Calculated density of states near the Fermi level and maximum atomic spin moment of crystals that contain chlorine

What follows is a table of 12 crystals that contain chlorine. The density of states near the Fermi level and maximum atomic spin moment given for each were calculated in VASP 6.6.1 with PBEsol.

```
crystal             DOS within 0.2 eV of the Fermi level (states/eV per atom)  max. spin moment of an atom (μB)
Fe2AsCl (P-6m2)                                                           1.0                              1.87
Fe2NClF2 (Pmmm)                                                           0.8                              2.00
Tl2MoCl6 (Fm-3m)                                                          0.6                              1.59
PrBi2ClO4 (P4/mmm)                                                        1.1                              1.74
V2Sb2P3Cl3 (Pmm2)                                                         0.7                              1.71
Fe2Sb2P3Cl3 (Pmm2)                                                        0.6                              2.79
K2OsBr3Cl3 (Fmm2)                                                         0.5                              1.40
Rb2ZnCuCl6 (P-3m1)                                                        0.4                              0.50
Cs2DyCuCl6 (Fm-3m)                                                        0.8                              4.66
LiVNCl (P-6m2)                                                            0.5                              0.66
NiCuCl4 (Cmmm)                                                            0.6                              1.06
Cs2TiPCl (P-6m2)                                                          0.5                              1.24
```

Of all the crystals in the table, Cs2DyCuCl6 has the largest maximum atomic spin moment, 4.66 μB, and Rb2ZnCuCl6 the smallest, 0.50 μB. As a broad tendency, the crystals with the higher density of states near the Fermi level are also those with the larger maximum atomic spin moment, but the tendency admits exceptions. The tendency does not hold for PrBi2ClO4 and Fe2Sb2P3Cl3. Here the crystal with the higher density of states near the Fermi level, PrBi2ClO4 (1.1 states/eV per atom against 0.6 states/eV per atom), has the smaller maximum atomic spin moment: 1.74 μB against 2.79 μB. Calculations of this kind do not show whether all of these crystals can be made, and some of them exist only on paper.